## Crystals that contain aluminium: calculated band gaps

This memo covers 19 crystals that contain aluminium. Their band gaps come from LDA (VWN) calculations run in FLEUR MaX-R8.1 and are given in the table that follows. Structural relaxation was done separately, with PBE+D3(BJ), ahead of the calculations reported here. Unlike the other columns, the mean atomic mass needs no calculation, since the formula alone determines it. Be aware that LDA (VWN) tends to give band gaps smaller than the measured values.

| crystal | structure | mean atomic mass (u) | band gap (eV) |
|---|---|---|---|
| TaAlTe4 | P2/m | 120 | 0.000 |
| AlPd4RuI2 | I4/mmm | 101 | 0.000 |
| Al2GePbI2 | P3m1 | 98 | 0.000 |
| AlSbTeSe2 | R3m | 87 | 0.253 |
| AlAuPBr | R3m | 84 | 0.000 |
| Al2TeSe2 | R3m | 68 | 0.000 |
| VAlSe4 | P2/m | 66 | 0.000 |
| LiAlBr4 | P-4m2 | 59 | 0.587 |
| LiAlBr4 | Cmmm | 59 | 2.186 |
| VAlSe2S2 | Pm | 50 | 0.000 |
| Al2SeS | P-3m1 | 41 | 1.113 |
| Al2SeS | R3m | 41 | 1.162 |
| Al2SeS | P-6m2 | 41 | 1.096 |
| AlCl3 | C2/m | 33 | 4.881 |
| AlBAsN | P-6m2 | 32 | 0.572 |
| AlPS4 | P-42c | 31 | 2.243 |
| LiAlCl4 | P-4m2 | 29 | 1.641 |
| MgAl2SiO6 | P-3m1 | 20 | 1.476 |
| AlBN2 | P-6m2 | 16 | 2.257 |

Sorting by band gap and by mean atomic mass gives broadly opposite orders, since crystals with a larger band gap tend to have a lower mean atomic mass. A counterexample: LiAlBr4 (Cmmm) (band gap 2.186 eV, mean atomic mass 59 u) and AlBAsN (band gap 0.572 eV, mean atomic mass 32 u). The band gap of LiAlBr4 (Cmmm) is larger, yet its mean atomic mass is higher. Averaged over the 3 crystals that contain tellurium, the band gap is 0.084 eV, compared with 1.201 eV for the remaining crystals.